### Crystals of the CsCl type: calculated bulk moduli

For 10 crystals of the CsCl type, the bulk moduli were calculated with PBE. The program used was the unnamed code. The table below shows the results. The mean atomic mass in the table is not a result of the calculations. It follows directly from the chemical formula.

```
crystal  bulk modulus (GPa)  mean atomic mass (u)
RbAu                     12                   141
AuZn                    117                   131
PdIn                    109                   111
AlPd                    155                    67
CuZn                    115                    64
CoGa                    177                    64
RuAl                    203                    64
TiCo                    179                    53
CoAl                    180                    43
NiAl                    159                    43
```

In general, the mean atomic mass is lower where the bulk modulus is higher, although there are exceptions. The tendency does not hold for RuAl and NiAl. For RuAl, the bulk modulus is 203 GPa and the mean atomic mass is 64 u. For NiAl, they are 159 GPa and 43 u. So RuAl has the higher bulk modulus but the higher mean atomic mass.